A table of density of states near the Fermi level, volume per atom and formation energy for crystals of space group P-4m2

All values in the table are calculated results: the density of states near the Fermi level, volume per atom and formation energy of 12 crystals of space group P-4m2, obtained with SCAN in VASP.

| crystal | DOS within 0.2 eV of the Fermi level (states/eV per atom) | volume per atom (Å³) | formation energy (eV/atom) |
|---|---|---|---|
| PbC3 | 0.313 | 12.047 | 1.63 |
| WGeC2 | 0.455 | 12.850 | 0.78 |
| WSiC2 | 0.663 | 11.702 | 0.50 |
| MoSiC2 | 0.683 | 11.699 | 0.43 |
| VWC2 | 0.581 | 12.018 | 0.27 |
| GeSnPb2 | 0.192 | 34.859 | 0.15 |
| TiWC2 | 0.393 | 12.829 | 0.02 |
| Zr2CuSb3 | 0.536 | 21.679 | −0.53 |
| Zr2AlSb3 | 0.346 | 22.366 | −0.64 |
| Zr2GaSb3 | 0.346 | 22.208 | −0.66 |
| Zr2PdSb3 | 0.498 | 22.128 | −0.67 |
| Ti2Al2Cu2PdPt | 0.414 | 13.969 | −0.81 |

Crystals with a larger volume per atom mostly have a lower density of states near the Fermi level. This does not hold for Zr2PdSb3 and PbC3, though: the volume per atom of Zr2PdSb3 is larger (22.128 Å³ compared with 12.047 Å³), yet its density of states near the Fermi level is higher than that of PbC3 (0.498 states/eV per atom compared with 0.313 states/eV per atom). The density of states near the Fermi level ranges from 0.192 states/eV per atom for GeSnPb2 up to 0.683 states/eV per atom for MoSiC2. The volume per atom is almost the same for PbC3 (12.047 Å³) and VWC2 (12.018 Å³), while the density of states near the Fermi level differs clearly: 0.313 states/eV per atom against 0.581 states/eV per atom.